# Density, minimum optical phonon frequency, formation energy and lattice parameter a of crystals of space group Pmm2 that contain arsenic: calculated values

Using SevenNet 0.13.0 and SevenNet-l3i5, we determined the density, minimum optical phonon frequency, formation energy and lattice parameter a of 12 crystals of space group Pmm2 that contain arsenic. The table summarizes these results.

| crystal | density (g/cm³) | min. optical phonon at Γ (cm⁻¹) | formation energy (eV/atom) | a (Å) |
|---|---|---|---|---|
| Al3BAs2P2 | 3.263 | 91.5 | -0.3521 | 3.690 |
| Al3Ga3As2P4 | 3.602 | 60.3 | -0.4971 | 3.949 |
| Mg3AsP | 2.558 | 105.0 | -0.5778 | 4.284 |
| AlBiAsP | 5.028 | 11.9 | -0.1129 | 4.107 |
| Al2In2Sb3As | 4.790 | 38.3 | -0.1865 | 4.432 |
| Al3GaSb2As2 | 4.171 | 53.8 | -0.2822 | 4.237 |
| Al3InSb2As2 | 4.287 | 44.5 | -0.2628 | 4.286 |
| Al5InSb2As4 | 4.096 | 38.6 | -0.3343 | 4.204 |
| CoPdSbAs | 8.671 | -33.6 | -0.2880 | 3.725 |
| Al4As3P | 3.323 | 84.5 | -0.5410 | 4.006 |
| AlIn5As4N2 | 5.739 | 34.8 | -0.0920 | 3.889 |
| TaNb3Sb2As2 | 8.960 | 45.0 | -0.3482 | 3.570 |

Across the table, the minimum optical phonon frequency mostly decreased where the density increased. Against this tendency, the density of TaNb3Sb2As2 (8.960 g/cm³) exceeded that of AlBiAsP (5.028 g/cm³), while the minimum optical phonon frequency of TaNb3Sb2As2, at 45.0 cm⁻¹, was higher than that of AlBiAsP, at 11.9 cm⁻¹. A mean minimum optical phonon frequency of 70.6 cm⁻¹ was found for the 5 crystals that contain phosphorus, and one of 31.6 cm⁻¹ for the rest. Of the crystals listed, Mg3AsP had the highest minimum optical phonon frequency (105.0 cm⁻¹) and CoPdSbAs the lowest (-33.6 cm⁻¹). The table reported imaginary phonon frequencies as negative numbers. Any such entry meant that the structure was not stable in the given form.